### Table of mean nearest-neighbour distance, density and band gap: crystals of space group R3

Here you will find 16 crystals of space group R3 together with their mean nearest-neighbour distance, density and band gap. Every value comes from an LDA calculation run in SIESTA 5.4.2.

| crystal | mean nearest-neighbour distance (Å) | density (g/cm³) | band gap (eV) |
|---|---|---|---|
| AlInO3 | 1.941 | 6.0 | 2.42 |
| LiNb2AgO6 | 1.963 | 5.9 | 1.86 |
| Y2ScAlO6 | 1.997 | 4.9 | 4.55 |
| Sc2GaInO6 | 2.002 | 5.5 | 3.28 |
| MgHf2ZnO6 | 2.012 | 8.1 | 4.67 |
| TaBiH2S6 | 2.012 | 5.8 | 0.00 |
| TaNbAg2O6 | 2.027 | 8.4 | 1.34 |
| KNaNb2O6 | 2.051 | 4.7 | 2.01 |
| ScIn3O6 | 2.091 | 6.6 | 2.14 |
| NaLiBi2O6 | 2.107 | 7.3 | 0.60 |
| InBSb2 | 2.260 | 6.4 | 0.00 |
| Sc2GaInS6 | 2.467 | 3.9 | 0.76 |
| GaIn6P7 | 2.470 | 4.8 | 0.80 |
| TiAl9Ni2Pt3 | 2.473 | 7.2 | 0.00 |
| Mg6TeSe5 | 2.579 | 3.4 | 2.35 |
| Sc2GaInSe6 | 2.607 | 5.4 | 0.23 |

We see no clear connection between density and mean nearest-neighbour distance across these crystals. Measured band gaps are usually larger than those calculated with LDA. Calculations of this kind do not show whether all of these crystals can actually be made, and some of them exist only on paper.